We report calculated elastic constant C44, shear modulus and lattice parameter a for 10 crystals with the Heusler structure. Calculations used PET-OMAD-S in UPET 0.3.1. The mean atomic mass is not a calculated quantity. It follows directly from the chemical formula.

```
crystal  C44 (GPa)  shear modulus (GPa)  a (Å)  mean atomic mass (u)
LiAl2Ru       95.8                   56  5.972                    40
LiAl2Rh       97.2                   56  5.977                    41
ScAlCu2       65.1                   45  6.127                    50
Al2NiRu      119.1                   90  5.833                    53
AlGaNi2      101.6                   43  5.734                    54
ZrZnCu2       48.2                   34  6.123                    71
TiNbRu2       79.3                   71  6.193                    86
LuInCu2       48.8                   37  6.472                   104
ZrCdAg2       65.0                   35  6.654                   105
Cd2AgAu       51.2                   18  6.622                   132
```

ZrCdAg2 has the largest lattice parameter a in the table (6.654 Å), and AlGaNi2 has the smallest lattice parameter a (5.734 Å). Crystals with a larger lattice parameter a tend to have a higher mean atomic mass. For LiAl2Rh and AlGaNi2 the trend does not hold: LiAl2Rh has the larger lattice parameter a (5.977 Å, 5.734 Å for AlGaNi2), and its mean atomic mass of 41 u is lower than the 54 u of AlGaNi2. The lattice parameter a averages 5.929 Å over the 5 entries that contain aluminium and 6.413 Å over all other entries.